Here are 6 crystals of two elements with their cohesive energies. These values come from RPA@HF calculations run in VASP. Before these calculations, the structures had been relaxed with a different method, r2SCAN+rVV10. The mean atomic mass is listed for reference. It is fixed by the composition, not computed.

| crystal | mean atomic mass (u) | cohesive energy (eV/atom) |
|---|---|---|
| BP (P6_3/mmc) | 20.9 | 4.458 |
| BeC2 (rutile) | 11.0 | 5.174 |
| SrO (P4/nmm) | 51.8 | 4.552 |
| CO2 (Cmce) | 14.7 | 5.189 |
| BN (wurtzite) | 12.4 | 6.438 |
| ZnS (Cmcm) | 48.7 | 2.530 |

On the whole, cohesive energy and mean atomic mass move in opposite directions here. Where the cohesive energy is higher, the mean atomic mass is usually lower. SrO and BP go against the trend. The cohesive energy is higher for SrO (4.552 eV/atom versus 4.458 eV/atom), but the mean atomic mass of SrO (51.8 u) is higher than that of BP (20.9 u). The cohesive energy ranges from 2.530 eV/atom for ZnS up to 6.438 eV/atom for BN.